# A look at density, volume per atom and minimum direct gap in crystals that contain germanium

Calculations with r2SCAN-L, run in VASP, supplied the density, volume per atom and minimum direct gap of the 16 crystals that contain germanium collected in the table below. The mean atomic mass does not come from the calculations at all but simply from the composition in the formula.

| crystal | density (g/cm³) | volume per atom (Å³) | minimum direct gap (eV) | mean atomic mass (u) |
|---|---|---|---|---|
| ZrPtGe (half-Heusler) | 10.035 | 19.8 | 1.9 | 119.64 |
| InAgGeSe4 (I-4) | 5.389 | 26.9 | 1.2 | 87.31 |
| GePbP2 (I-42d) | 5.937 | 23.9 | 0.3 | 85.44 |
| Ga2CdGeAs4 (I-42m) | 5.333 | 24.3 | 0.2 | 78.02 |
| GeSe2 (C222_1) | 4.144 | 30.8 | 1.3 | 76.86 |
| GeSe2 (P4_12_12) | 4.575 | 27.9 | 1.6 | 76.86 |
| CdGeP2 (I-42d) | 4.517 | 22.7 | 1.0 | 61.75 |
| SiGe (P-3m1) | 3.920 | 21.3 | 0.9 | 50.36 |
| Hf2SiGeO8 (I-4m2) | 7.254 | 11.2 | 5.1 | 48.81 |
| In2Ge2O7 (C2/m) | 5.604 | 13.1 | 2.2 | 44.26 |
| SiGeSn2O8 (I-4m2) | 5.798 | 11.1 | 2.0 | 38.84 |
| GeO2 (rutile) | 6.117 | 9.5 | 1.8 | 34.88 |
| Zr2SiGeO8 (I-4m2) | 4.977 | 11.4 | 5.0 | 34.26 |
| GeN2 (Pa-3) | 6.429 | 8.7 | 3.0 | 33.55 |
| Ti2SiGeO8 (I-4m2) | 4.420 | 10.2 | 2.8 | 27.04 |
| Si3GeO8 (Cmmm) | 4.796 | 8.2 | 4.2 | 23.74 |

The largest volume per atom in the table belongs to GeSe2 (C222_1), at 30.8 Å³, while Si3GeO8 sits at the other end with 8.2 Å³. There is a general trend linking the two properties. Crystals whose mean atomic mass is higher mostly have a volume per atom that is larger too. ZrPtGe and GeSe2 (C222_1) go against the tendency: ZrPtGe has the higher mean atomic mass of the two (119.64 u against 76.86 u), while its volume per atom is smaller (19.8 Å³ against 30.8 Å³). Among the 3 entries that contain selenium, the mean volume per atom is 28.5 Å³, while for the others it is 15.0 Å³. When only one element changes, down a group of the periodic table, the volume per atom goes up at some steps and down at others: Ti2SiGeO8 10.2 Å³, Zr2SiGeO8 11.4 Å³, Hf2SiGeO8 11.2 Å³.